**Crystals of space group I-4 that contain carbon: lattice parameter c, effective hole mass and volume per atom**

The table lists lattice parameter c, effective hole mass and volume per atom for 6 crystals of space group I-4 that contain carbon. All values were calculated with PBE in CP2K 2026.2.

```
crystal  c (Å)  hole mass (mₑ)  volume per atom (Å³)
Si4GeC5   4.43             0.5                 10.82
Si4SnC5   4.52             0.5                 11.46
Si4PbC5   4.56             0.5                 11.71
HfSi4C5   4.54             1.3                 11.45
ZrSi4C5   4.56             1.3                 11.54
SiCO4     6.60             3.5                 10.63
```

As a rule, a larger effective hole mass comes with a larger lattice parameter c. The rule is not strict. HfSi4C5 and Si4PbC5 are one exception. The effective hole mass of HfSi4C5 is larger (1.3 mₑ against 0.5 mₑ). But its lattice parameter c is smaller (4.54 Å against 4.56 Å). The lattice parameter c rises down the group in Si4GeC5 4.43 Å, Si4SnC5 4.52 Å, Si4PbC5 4.56 Å. There is no step where it falls.